### A table of volumes per atom for crystals of space group P6_3/mmc

Below are calculated values of the volumes per atom for 13 crystals of space group P6_3/mmc, obtained with PBE in Quantum ESPRESSO 7.5. The mean atomic mass needs no calculation, as it follows from the formula alone.

```
crystal   volume per atom (Å³)  mean atomic mass (u)
Sc2Al                   21.282                  39.0
Pt2Ge                   15.922                 154.3
Ni2Ge                   11.928                  63.3
Hf2VRe3                 17.056                 161.1
PbS                     32.924                 119.6
In2Cu2O5                13.094                  48.5
GaAuO2                  12.522                  74.7
NaLiS2                  19.964                  23.5
Ti2Sn                   18.364                  71.5
GaCuO2                  11.357                  41.3
Re                      14.942                 186.2
Pd2Ge                   15.325                  95.2
Ti3AlB2                 13.890                  32.0
```

Across this set, knowing the mean atomic mass of a crystal says little about its volume per atom. Going down the group in the series Ni2Ge 11.928 Å³, Pd2Ge 15.325 Å³, Pt2Ge 15.922 Å³, the volume per atom rises at every step.